Let's start with the table. It has 8 sulfur interstitials in crystals that contain sulfur, and the defect formation energy and maximum shift of a host atom for each come from calculations with SevenNet-l3i5 in SevenNet 0.13.0.

| crystal | crystal structure | defect | defect formation energy (eV) | max. shift of a host atom (Å) |
|---|---|---|---|---|
| Nb4VS8 | P6_3/mmc | S interstitial, cell of 27 atoms | 2.28 | 0.4 |
| NaBiS2 | R-3m | S interstitial, cell of 29 atoms | 1.14 | 0.9 |
| Al2S3 | R-3c | S interstitial, cell of 31 atoms | 2.43 | 1.0 |
| Na2S | antifluorite | S interstitial, cell of 49 atoms | 0.76 | 1.0 |
| MgZn2S3 | P3m1 | S interstitial, cell of 25 atoms | 1.88 | 1.0 |
| Zn2SeS | R3m | S interstitial, cell of 29 atoms | 1.78 | 1.1 |
| KCrP2S7 | C2 | S interstitial, cell of 34 atoms | 0.63 | 1.2 |
| Cr2FeS4 | spinel | S interstitial, cell of 29 atoms | 0.56 | 1.3 |

The defect formation energy spans from 0.56 eV for the S interstitial in Cr2FeS4 up to 2.43 eV for the S interstitial in Al2S3. If you sort by maximum shift of a host atom, the defect formation energy mostly goes down, so a larger maximum shift of a host atom tends to come with a lower defect formation energy. Not every crystal fits, though. The S interstitial in Al2S3 has a maximum shift of a host atom of 1.0 Å against 0.9 Å for the S interstitial in NaBiS2, but its defect formation energy, at 2.43 eV, is higher than the 1.14 eV of the S interstitial in NaBiS2. The defects are neutral, and their energies are for atoms exchanged with the pure elements.